Calculations with WC in SIESTA provide the mean nearest-neighbour distance and maximum atomic spin moment of the 9 sheets that contain chlorine compiled below.

| crystal | mean nearest-neighbour distance (Å) | max. spin moment of an atom (μB) |
|---|---|---|
| MnCl2 | 2.520 | 4.6 |
| NiICl | 2.519 | 1.3 |
| FeCl2 | 2.439 | 3.6 |
| V2Br3Cl3 | 2.425 | 2.0 |
| CrPCl | 2.346 | 2.3 |
| V2Br3Cl2F | 2.267 | 2.0 |
| V2Br3ClF2 | 2.221 | 2.0 |
| CrClO | 2.081 | 2.9 |
| FeClO | 2.071 | 3.7 |

No clear relation between maximum atomic spin moment and mean nearest-neighbour distance is apparent in this table. A mean maximum atomic spin moment of 2.0 μB is found for the 3 crystals that contain vanadium, against 3.1 μB for the rest. The maximum atomic spin moment ranges from 1.3 μB for NiICl to 4.6 μB for MnCl2.